Calculated bulk modulus and longitudinal speed of sound of crystals that contain phosphorus

The table below lists the bulk modulus and longitudinal speed of sound of 10 crystals that contain phosphorus. All values were calculated with MACE-MPA-0 in MACE.

```
crystal                 bulk modulus (GPa)  longitudinal speed of sound (km/s)
LiCdPO4 (I-4)                        55.30                                4.80
Ga5As4P (I-4m2)                      68.68                                4.90
Sr4Pd8BiSbAs4P2 (I4mm)               68.97                                3.61
MgZn2P2 (P-3m1)                      76.55                                5.38
Al3GaInAs3P2 (Cm)                    78.39                                5.65
FeCuP2O7 (C2)                        89.28                                5.79
Sc3PO7 (R3m)                        112.30                                7.12
Ba2BiPO6 (Fm-3m)                    130.14                                5.35
ScNiP (half-Heusler)                138.56                                6.79
B3PN2 (Imm2)                        199.82                               10.48
```

Crystals with a higher longitudinal speed of sound generally also had a higher bulk modulus. A comparison of Al3GaInAs3P2 and Ba2BiPO6 gave a contrary result: Al3GaInAs3P2 had a higher longitudinal speed of sound (5.65 km/s, against 5.35 km/s for Ba2BiPO6), but its bulk modulus was lower (78.39 GPa, against 130.14 GPa).